The table holds calculated maximum gap near the Fermi level and maximum shift of a host atom. It covers 8 point defects in crystals that contain cadmium. The method is LDA, and the program is the unnamed code.

| crystal | crystal structure | defect | max. gap near the Fermi level (eV) | max. shift of a host atom (Å) |
|---|---|---|---|---|
| YInCdO4 | R3m | O interstitial, cell of 29 atoms | 1.1 | 1.83 |
| MgCdS2 | P3m1 | S interstitial, cell of 37 atoms | 1.5 | 1.06 |
| Mg3Cd5Te6Se2 | R3m | Se vacancy (next to 4 Cd), cell of 47 atoms | 0.9 | 0.81 |
| Cd2HgSeS2 | Cm | Hg interstitial, cell of 37 atoms | 0.3 | 0.79 |
| Zn2CdHg2Te5 | Cm | Zn vacancy (site 1 of 2), cell of 29 atoms | 0.3 | 0.25 |
| Be5CdO6 | Cm | Be vacancy (site 1 of 5), cell of 35 atoms | 3.0 | 0.20 |
| Zn3BeCd4Te8 | Pm | Zn-on-Cd antisite (site 2 of 4), cell of 32 atoms | 1.0 | 0.16 |
| ZnCd3Te4 | P-43m | Cd-on-Zn antisite, cell of 32 atoms | 0.7 | 0.15 |

No clear trend links maximum gap near the Fermi level and maximum shift of a host atom in these data. For the 3 crystals that contain zinc, the maximum shift of a host atom averages 0.19 Å. For all others it averages 0.94 Å. The maximum shift of a host atom ranges from 0.15 Å for the Cd-on-Zn antisite in ZnCd3Te4 to 1.83 Å for the O interstitial in YInCdO4.